**Densities of crystals of space group P4mm**

The table lists densities for 12 crystals of space group P4mm, calculated with PBE in VASP. The mean atomic mass column comes from the chemical formula, not from the calculations.

| crystal | density (g/cm³) | mean atomic mass (u) |
|---|---|---|
| Cd2SnO3 | 7.15 | 65 |
| Hg3SI | 6.39 | 152 |
| Cd3O2 | 5.65 | 74 |
| InCd3O | 5.51 | 94 |
| La3N2 | 5.42 | 89 |
| RuBrF2 | 5.19 | 55 |
| SiBi2Te5 | 5.06 | 136 |
| WCl3F2 | 4.76 | 55 |
| ZnBe4Te | 4.53 | 38 |
| TiSi2 | 3.24 | 35 |
| Si3N2 | 3.09 | 22 |
| AlB2P3 | 2.66 | 24 |

Cd2SnO3 has the highest density, 7.15 g/cm³. AlB2P3 has the lowest, 2.66 g/cm³. The table shows a tendency for density to follow mean atomic mass. Crystals with a higher mean atomic mass mostly have a higher density.

SiBi2Te5 and Cd2SnO3 break the pattern. Mean atomic mass: 136 u for SiBi2Te5, 65 u for Cd2SnO3. Density: 5.06 g/cm³ for SiBi2Te5, 7.15 g/cm³ for Cd2SnO3, so the density of SiBi2Te5 is lower. Density is mean atomic mass divided by volume per atom. The atoms of SiBi2Te5 are heavier than those of Cd2SnO3, but they also occupy more space, 44.46 Å³ against 15.15 Å³. The larger volume per atom makes SiBi2Te5 the less dense of the two. The 3 crystals that contain cadmium have a mean density of 6.10 g/cm³. The others average 4.48 g/cm³.